The effective electron mass and band gap given below for 11 crystals that contain silicon come from calculations with PBE in CP2K 2026.2. Each structure was first relaxed with r2SCAN, and these calculations started from the result.

```
crystal          electron mass (mₑ)  band gap (eV)
SiO2 (Pccn)                   0.525          5.702
SiO2 (Fd-3m)                  0.595          5.446
MgSiO3 (P2_1/c)               0.421          4.896
RbAlSiO4 (P6_3)               0.462          4.763
SiGeO4 (Fmmm)                 0.526          4.089
ZrHfSi2O8 (P2)                1.602          3.638
Si2GeO6 (C2/c)                0.516          3.606
HfSi2SnO8 (P2)                0.480          3.488
SrSi6N8 (Imm2)                1.611          3.273
SnSiO4 (Fmmm)                 0.517          2.387
Si22SnC (P1)                  0.282          0.524
```

Of all the crystals listed, SrSi6N8 has the largest effective electron mass (1.611 mₑ) and Si22SnC the smallest (0.282 mₑ). The band gap does not follow the effective electron mass in any evident way here.

PBE usually gives band gaps smaller than those measured. Some of these crystals exist only on paper, and calculations like these do not show which of them can be made.